# Table of minimum direct gap and effective electron mass for crystals of space group R3

Listed below are 15 crystals of space group R3 with their minimum direct gap and effective electron mass. All values were computed with PBE+D3(BJ) using VASP 6.6.1.

```
crystal	minimum direct gap (eV)	electron mass (mₑ)
GaIn3S6	0.63	0.07
AlGaIn2O6	2.24	0.22
ScBN2	0.60	0.42
MgTeO	0.60	0.49
Hf3TeS5	1.13	0.51
Hf3SeS5	1.45	0.53
MgGeBr6	1.48	0.60
BiSbBr6	2.38	0.67
MgSeO	1.53	0.82
HfCdBr6	2.87	0.97
SnPbBr6	1.67	1.21
BSbN2	2.45	1.24
Li2NbPS6	0.90	1.35
SnPbCl6	2.71	1.40
ScAlCl6	3.83	2.22
```

The 4 crystals that contain sulfur have a mean minimum direct gap of 1.03 eV, the remaining ones 2.03 eV. A larger effective electron mass mostly goes with a larger minimum direct gap in these crystals. A deviation: Li2NbPS6 has effective electron mass 1.35 mₑ and minimum direct gap 0.90 eV, while AlGaIn2O6 has effective electron mass 0.22 mₑ and minimum direct gap 2.24 eV. Although the effective electron mass of Li2NbPS6 is larger, its minimum direct gap is smaller.